# Table of formation energy, mean nearest-neighbour distance and maximum zone-centre phonon frequency without LO shift for crystals of space group P6_3/mmc

I used VASP 6.6.1 with PBE to calculate the formation energy, mean nearest-neighbour distance and maximum zone-centre phonon frequency without LO shift of 7 crystals of space group P6_3/mmc, and the table lists the results.

<table>
<tr><th>crystal</th><th>formation energy (eV/atom)</th><th>mean nearest-neighbour distance (Å)</th><th>max. phonon at Γ, no LO shift (cm⁻¹)</th></tr>
<tr><td>Rb3As</td><td>−0.2680</td><td>3.5699</td><td>94.8</td></tr>
<tr><td>KHgSb</td><td>−0.3682</td><td>3.1726</td><td>119.7</td></tr>
<tr><td>KLiTe2</td><td>−0.6925</td><td>3.0604</td><td>196.0</td></tr>
<tr><td>NaLiS</td><td>−1.1657</td><td>2.5869</td><td>430.1</td></tr>
<tr><td>Li3P</td><td>−0.7200</td><td>2.4731</td><td>486.7</td></tr>
<tr><td>LiAgO</td><td>−0.7799</td><td>2.1422</td><td>588.2</td></tr>
<tr><td>CaHBr</td><td>−1.3055</td><td>2.5603</td><td>951.5</td></tr>
</table>

As a tendency, the formation energy and the maximum zone-centre phonon frequency without LO shift run in opposite directions: the crystals whose formation energy is higher mostly have a maximum zone-centre phonon frequency without LO shift that is lower. Li3P does not fit this tendency: its formation energy is higher than that of NaLiS (−0.7200 eV/atom against −1.1657 eV/atom), yet its maximum zone-centre phonon frequency without LO shift is higher (486.7 cm⁻¹ against 430.1 cm⁻¹). Of the crystals in the table, Rb3As has the highest formation energy (−0.2680 eV/atom) and CaHBr the lowest (−1.3055 eV/atom).